**Films that contain sulfur: band gap, ionisation energy, electron affinity and surface energy**

Calculations with r2SCAN in GPAW 26.7.0 were carried out for 8 films that contain sulfur. The table gives the resulting band gap, ionisation energy, electron affinity and surface energy.

| crystal | crystal structure | film | band gap (eV) | ionisation energy (eV) | electron affinity (eV) | surface energy (J/m²) |
|---|---|---|---|---|---|---|
| CdPbTeS(11-20) | R3m | 6.3 Å | 2.2 | 5.2 | 3.1 | 0.21 |
| Zn2BeSe2S(11-20) | P3m1 | 5.7 Å | 2.6 | 6.2 | 3.6 | 0.39 |
| Cd5Se2S3(010) | Cm | 4.2 Å | 2.4 | 6.1 | 3.7 | 0.35 |
| BiS2(001) | C2/m | 4.4 Å | 1.8 | 5.8 | 3.9 | 0.12 |
| CdS(110) | zinc blende | 6.2 Å | 2.1 | 6.1 | 4.0 | 0.50 |
| BiSI(010) | Pnma | 4.2 Å | 2.6 | 6.7 | 4.0 | 0.18 |
| ZnCdSeS(010) | Pmc2_1 | 21.1 Å | 1.7 | 5.9 | 4.1 | 0.43 |
| CdHgSeS(11-20) | R3m | 6.4 Å | 1.4 | 5.8 | 4.4 | 0.33 |

A higher ionisation energy generally goes together with a larger band gap in this table. Comparing ZnCdSeS(010) with CdPbTeS(11-20) gives a counterexample. The ionisation energy is higher for ZnCdSeS(010) (5.9 eV against 5.2 eV), while the band gap is smaller (1.7 eV against 2.2 eV). Taking the 5 crystals that contain cadmium as a group gives a mean band gap of 2.0 eV, compared with 2.3 eV for the rest of the table.